## Crystals of space group R32 that contain oxygen, minimum direct gaps from calculation

For 16 crystals of space group R32 that contain oxygen, the minimum direct gaps given below were calculated with LAK using VASP 6.6.1. The crystal structures were relaxed beforehand with PBEsol. Mean atomic masses derive from the formulas, not from the calculations.

```
crystal	mean atomic mass (u)	minimum direct gap (eV)
ScAlO3	23.99	5.4
SrZrAl2O6	32.88	4.1
CaSc2ZrO6	31.72	3.8
SrSc2ZrO6	36.48	3.8
BaSc2ZrO6	41.45	3.7
SrSc2HfO6	45.20	3.6
KLiTa2O6	50.39	3.3
ScBiO3	60.39	2.8
SrSc2TiO6	32.14	2.6
Y2ZrPbO6	57.22	2.4
ZnSnO3	46.42	2.1
La2ZrPbO6	67.22	2.1
SrSc2SnO6	39.22	2.1
LaSc2SbO6	44.66	1.5
Al2SnPbO6	47.59	1.4
SrTiBi2O6	64.94	0.9
```

SrTiBi2O6 has the smallest minimum direct gap (0.9 eV), and ScAlO3 the largest (5.4 eV). Crystals with a larger minimum direct gap generally have a lower mean atomic mass. ScBiO3 departs from this: its minimum direct gap is larger than that of LaSc2SbO6 (2.8 eV against 1.5 eV), yet its mean atomic mass is higher (60.39 u against 44.66 u). For the 3 crystals that contain tin, the mean minimum direct gap is 1.9 eV, against 3.1 eV for the others.